### Summary of minimum direct gap, ionisation energy and electron affinity for films with (001) faces

For 11 films with (001) faces, the minimum direct gap, ionisation energy and electron affinity were calculated with PBE in GPAW 26.7.0. The results are given in the following table. Structural relaxation was carried out in advance with r2SCAN, not with the method used for the values reported here.

| crystal | crystal structure | film | minimum direct gap (eV) | ionisation energy (eV) | electron affinity (eV) |
|---|---|---|---|---|---|
| NaH(001) | rock salt | 21.5 Å | 3.8 | 4.18 | 0.835 |
| MgF2(001) | Pa-3 | 9.9 Å | 5.7 | 8.18 | 2.457 |
| MgS(001) | rock salt | 15.5 Å | 3.1 | 5.47 | 2.635 |
| InCl(001) | Cmcm | 6.7 Å | 2.2 | 5.19 | 3.135 |
| MgSe(001) | rock salt | 16.3 Å | 2.1 | 5.26 | 3.351 |
| ZnS(001) | P4_2/mnm | 7.6 Å | 2.7 | 6.19 | 3.531 |
| SnSe(001) | rock salt | 15.0 Å | 0.2 | 3.85 | 3.706 |
| CsI3(001) | Pnma | 15.1 Å | 2.0 | 5.95 | 4.020 |
| InAs(001) | Pa-3 | 11.1 Å | 0.4 | 4.75 | 4.369 |
| AuTeI(001) | P2_1/c | 7.1 Å | 1.3 | 5.68 | 4.440 |
| YVO4(001) | I4_1/a | 11.1 Å | 2.6 | 7.21 | 4.598 |

The minimum direct gap ranges from 0.2 eV for SnSe(001) to 5.7 eV for MgF2(001). A tendency is apparent: where the electron affinity is larger, the minimum direct gap is usually smaller.

The tendency is not followed by YVO4(001) and SnSe(001). Here YVO4(001) has the larger electron affinity, 4.598 eV compared with 3.706 eV, while its minimum direct gap of 2.6 eV is larger than the value of 0.2 eV for SnSe(001). For the 3 crystals in the table that contain magnesium, the mean minimum direct gap amounts to 3.6 eV. The remaining crystals average 1.9 eV.